Calculated shear modulus and Poisson's ratio of crystals that contain gallium

The table lists the shear modulus and Poisson's ratio of 11 crystals that contain gallium, calculated with PET-MAD-S 1.6 in UPET 0.3.1.

| crystal | structure | shear modulus (GPa) | Poisson's ratio |
|---|---|---|---|
| Sc2GaN3 | I4/mmm | 146.1 | 0.2056 |
| Ga5AsP3N | Cm | 55.9 | 0.2367 |
| Ga5P4N | Imm2 | 58.1 | 0.2374 |
| Ga6Sb5As | Cm | 31.4 | 0.2448 |
| Ga3As2N | Cmc2_1 | 55.5 | 0.2454 |
| Al5Ga2InSb2As6 | Pm | 34.6 | 0.2614 |
| GaIn2As3 | I-4m2 | 30.1 | 0.2771 |
| AlGaRh2 | R-3m | 87.5 | 0.2927 |
| GaIn2N3 | I-4m2 | 69.2 | 0.3026 |
| Y2GaIn2As | Amm2 | 19.2 | 0.3217 |
| GaPt3 | Cu3Au type | 67.7 | 0.3570 |

Among the crystals listed, the shear modulus gives no clear indication of the Poisson's ratio.